### Table of volume per atom, density and bulk modulus: crystals of three elements

The table lists volume per atom, density and bulk modulus for 9 crystals of three elements, calculated with LDA in VASP 6.6.1. The column of mean atomic mass follows directly from each formula.

```
crystal	structure	volume per atom (Å³)	mean atomic mass (u)	density (g/cm³)	bulk modulus (GPa)
PtIrSi2	Pmn2_1	14.35	111	12.83	230.4
YAl3O6	R3	9.38	27	4.71	210.4
GaAlN2	P-4m2	10.69	31	4.84	206.7
ScTaO4	I-4m2	12.83	48	6.25	187.6
SiSn3C4	P-43m	14.08	54	6.37	161.5
La3LuN4	Pm-3m	16.59	81	8.10	150.6
ScInCu2	Heusler	15.25	72	7.81	122.6
Si2Ge3Sn	Imm2	22.88	65	4.75	73.9
CdHg3Te4	P-43m	33.51	153	7.59	46.8
```

By and large, the crystals with the larger volume per atom are also those with the higher mean atomic mass. Compare Si2Ge3Sn with PtIrSi2. With 22.88 Å³, Si2Ge3Sn has the larger volume per atom (against 14.35 Å³), yet its mean atomic mass of 65 u is lower than the 111 u of PtIrSi2. Of all entries, CdHg3Te4 has the largest volume per atom (33.51 Å³) and YAl3O6 the smallest (9.38 Å³). Volume per atom barely separates PtIrSi2 from SiSn3C4 (14.35 Å³, 14.08 Å³). Mean atomic mass does: 111 u against 54 u.